# Table: volume per atom and density for crystals of space group Pm

Runs with PBEsol in GPAW give the volume per atom and density of 14 crystals of space group Pm shown below.

| crystal | volume per atom (Å³) | density (g/cm³) |
|---|---|---|
| ZrTi2NiSi4 | 15.052 | 4.9 |
| HfGe5N8 | 13.220 | 5.9 |
| ZrNb2IrSi4 | 15.240 | 7.9 |
| Al5CuPt2 | 14.675 | 8.3 |
| Co2Ni2SiGe3 | 12.620 | 7.9 |
| PdPt7Si7Ge | 15.065 | 12.0 |
| CoPdPt6Si8 | 14.444 | 11.2 |
| Hf3SiGe2N8 | 14.152 | 6.9 |
| SiGe5Sn2 | 25.191 | 5.2 |
| WSiO5 | 13.494 | 5.1 |
| In8As5P3 | 27.009 | 5.3 |
| Si5Ge2C | 17.937 | 3.4 |
| SiGe5N8 | 12.204 | 4.9 |
| Ni5Pd2PtSi8 | 12.982 | 7.4 |

At the top in density stands PdPt7Si7Ge with 12.0 g/cm³, at the bottom Si5Ge2C with 3.4 g/cm³. In this set, volumes per atom do not follow densities in any clear way. Density is mean atomic mass over volume per atom. The factor 1.6605 converts u per Å³ into g/cm³. Averaged over the 3 crystals that contain palladium, the density is 10.2 g/cm³. The others average 6.0 g/cm³. Compare SiGe5Sn2 and WSiO5. Their densities nearly match at 5.2 g/cm³ and 5.1 g/cm³, while their volumes per atom stand clearly apart at 25.191 Å³ and 13.494 Å³.